## Bismuth-doped crystals: change in volume per atom, substitution energy and distance to the site's neighbours

The table lists 15 bismuth-doped crystals with their change in volume per atom, substitution energy and distance to the site's neighbours. All values were calculated with MACE-MPA-0 in MACE.

```
crystal   crystal structure                                                               defect  change in volume (%)  substitution energy (eV)  mean distance to neighbours (Å)
Si5Sn                  P2/m                                           Bi-doped, cell of 24 atoms                 0.294                     0.708                             2.72
Be4Te3Se              P-43m                                           Bi-doped, cell of 32 atoms                 0.314                     2.325                             2.47
SnPbTeS                 R3m                                           Bi-doped, cell of 28 atoms                 0.893                     1.180                             3.25
MgTe                   Imm2  Bi-doped, +0.5% biaxial strain in the (110) plane, cell of 32 atoms                 0.977                     1.909                             2.80
SiGe            zinc blende                                           Bi-doped, cell of 54 atoms                 1.254                     0.980                             2.67
MgF2                   Imma                                           Bi-doped, cell of 24 atoms                 1.503                     4.436                             2.27
ZnSnO3                  R-3                                           Bi-doped, cell of 40 atoms                 1.809                     2.323                             2.29
ZnS                     R3m                                           Bi-doped, cell of 40 atoms                 1.976                     3.233                             2.59
Ta2NbN3               P-62m                                           Bi-doped, cell of 36 atoms                 2.464                     5.955                             2.37
WN                  WC type                                           Bi-doped, cell of 36 atoms                 2.776                     5.792                             2.34
PtS                P4_2/mmc                                           Bi-doped, cell of 32 atoms                 2.816                     0.815                             2.71
Sn4Se3S5                R3m                                           Bi-doped, cell of 24 atoms                 3.432                     0.616                             2.90
Pd2Si                 P-62m                                           Bi-doped, cell of 27 atoms                 4.336                     2.947                             2.69
SiGeO4               I4_1md                                           Bi-doped, cell of 36 atoms                 4.980                     4.665                             2.08
TiNb2N3                Cmcm                                           Bi-doped, cell of 24 atoms                 5.156                     7.633                             2.38
```

The largest value of the distance to the site's neighbours is 3.25 Å, for Bi-doped SnPbTeS. The smallest is 2.08 Å, for Bi-doped SiGeO4. As a rule, a larger distance to the site's neighbours comes with a lower substitution energy. The trend is clear but not strict. Bi-doped TiNb2N3 and Bi-doped MgF2 form an exception. The distance to the site's neighbours of Bi-doped TiNb2N3 is 2.38 Å, against 2.27 Å for Bi-doped MgF2. The substitution energy of Bi-doped TiNb2N3 is 7.633 eV, which is higher than the 4.436 eV of Bi-doped MgF2. Split the table by whether the crystals contain sulfur. The 4 that do have a mean distance to the site's neighbours of 2.86 Å. The others average 2.46 Å. All defects are neutral. Their energies refer to atoms exchanged with the pure elements.